## Volume per atom and formation energy across a set of crystals of three elements

Using SevenNet 0.13.0 with SevenNet-l3i5, the volume per atom and formation energy were calculated for 12 crystals of three elements, and the results are collected in the table below. It should be said that the mean atomic mass is taken from the formula and not from the calculations.

```
crystal   structure  volume per atom (Å³)  formation energy (eV/atom)  mean atomic mass (u)
BaPbF4         R-3m                  19.3                     -3.1748                  70.1
TiAlO3          R3c                   9.7                     -2.8600                  24.6
SrNbO3       I4/mcm                  13.6                     -2.7640                  45.7
LiTaO3         R-3c                  11.0                     -2.6954                  47.2
SnSiO4       I4_1md                  10.3                     -1.9879                  35.1
Zr2S3O       Pmc2_1                  16.1                     -1.8531                  49.1
TiRu3O8        P2/m                  10.7                     -1.4794                  39.9
TiNbC2         R-3m                  10.8                     -0.7383                  41.2
Ta3WC4         C2/c                  11.1                     -0.4235                  96.8
AlIn4As5        R3m                  28.4                     -0.2720                  86.1
MgGeP2         R-3m                  17.6                     -0.1216                  39.7
Cr2Mo2C3       C2/m                  10.9                     -0.0218                  47.4
```

When the crystals are compared, those with a higher mean atomic mass usually also show a larger volume per atom, though there may be exceptions. An exception is Cr2Mo2C3: its mean atomic mass is higher than that of MgGeP2 (47.4 u against 39.7 u), yet its volume per atom is smaller (10.9 Å³ against 17.6 Å³).